**Crystals of space group P4/nmm that contain fluorine: band gap and lattice parameter a**

We calculated the band gap and lattice parameter a of 8 crystals of space group P4/nmm that contain fluorine with WC, using SIESTA 5.4.2. The results are given in the table.

```json
[
  {"crystal": "SrAgOF", "band gap (eV)": 0.38, "a (Å)": 3.771},
  {"crystal": "BaCdPF", "band gap (eV)": 1.09, "a (Å)": 4.296},
  {"crystal": "CaCdPF", "band gap (eV)": 1.33, "a (Å)": 4.075},
  {"crystal": "SrCdPF", "band gap (eV)": 1.38, "a (Å)": 4.182},
  {"crystal": "SrCuSeF", "band gap (eV)": 1.41, "a (Å)": 4.050},
  {"crystal": "BaIF", "band gap (eV)": 4.08, "a (Å)": 4.554},
  {"crystal": "BaBrF", "band gap (eV)": 5.13, "a (Å)": 4.422},
  {"crystal": "BaClF", "band gap (eV)": 5.71, "a (Å)": 4.324}
]
```

The lattice parameter a and the band gap tend to rise together. For BaCdPF and SrCuSeF the order is not as expected. BaCdPF has a larger lattice parameter a (4.296 Å against 4.050 Å) and a smaller band gap (1.09 eV against 1.41 eV). The lattice parameter a ranges from 3.771 Å for SrAgOF to 4.554 Å for BaIF. The calculations say nothing about whether each of these crystals can be made. Some are known only on paper.